VASP calculations with r2SCAN give the density and mean nearest-neighbour distance of the 18 crystals of space group Pm listed here.

| crystal | density (g/cm³) | mean nearest-neighbour distance (Å) |
|---|---|---|
| Ca2Br3Cl | 3.091 | 2.83 |
| AlIn2Sb3 | 5.186 | 2.74 |
| Zr2HfNbSi4 | 6.982 | 2.56 |
| Ga3InAs3P | 5.140 | 2.44 |
| MgZn3Se3S | 4.472 | 2.43 |
| AlGa2In3P6 | 4.216 | 2.41 |
| V2NiPt5Si8 | 9.723 | 2.40 |
| HfV2NiSi4 | 6.844 | 2.40 |
| HfNiIr2Si4 | 10.154 | 2.38 |
| HfCo2PdSi4 | 7.860 | 2.36 |
| TiCo2PtSi4 | 7.301 | 2.33 |
| YScInN3 | 6.202 | 2.32 |
| In3B5As8 | 5.402 | 2.13 |
| Y3Al3Ga2N8 | 4.713 | 1.96 |
| Al2GaInN4 | 5.144 | 1.92 |
| MgCdGe2O4 | 5.055 | 1.92 |
| TiSi2SnO8 | 5.117 | 1.84 |
| Si3GeC2N8 | 3.754 | 1.60 |

The density ranges from 3.091 g/cm³ for Ca2Br3Cl to 10.154 g/cm³ for HfNiIr2Si4. Density and mean nearest-neighbour distance show no clear relation in this table. The mean density is 8.907 g/cm³ for the 3 crystals that contain nickel and 5.309 g/cm³ for all others. Ga3InAs3P and TiSi2SnO8 match closely in density, at 5.140 g/cm³ and 5.117 g/cm³, yet their mean nearest-neighbour distances are 2.44 Å and 1.84 Å.